### Single layers and their calculated band gap, electron affinity and ionisation energy

The band gap, electron affinity and ionisation energy of the 6 single layers in the following table are calculated values, obtained with PBE+D3 as implemented in VASP 6.6.1. The calculations start from structures that had already been relaxed with PBEsol.

| crystal | band gap (eV) | electron affinity (eV) | ionisation energy (eV) |
|---|---|---|---|
| Al4Te2SeS | 1.756 | 3.810 | 5.6 |
| SnO | 3.065 | 2.408 | 5.5 |
| BiSbTe3 | 0.815 | 4.284 | 5.1 |
| Al3GaTe2SeS | 1.780 | 3.764 | 5.5 |
| BiSbSe3 | 0.636 | 4.882 | 5.5 |
| HgGeBr6 | 1.492 | 5.265 | 6.8 |

The band gap and the electron affinity tend to move in opposite directions: where the band gap is larger, the electron affinity is mostly smaller. HgGeBr6 and BiSbTe3 go against this: HgGeBr6 has the larger band gap of the two (1.492 eV against 0.815 eV), yet its electron affinity is larger (5.265 eV against 4.284 eV). Among the entries, HgGeBr6 has the largest electron affinity at 5.265 eV, while SnO has the smallest, at 2.408 eV.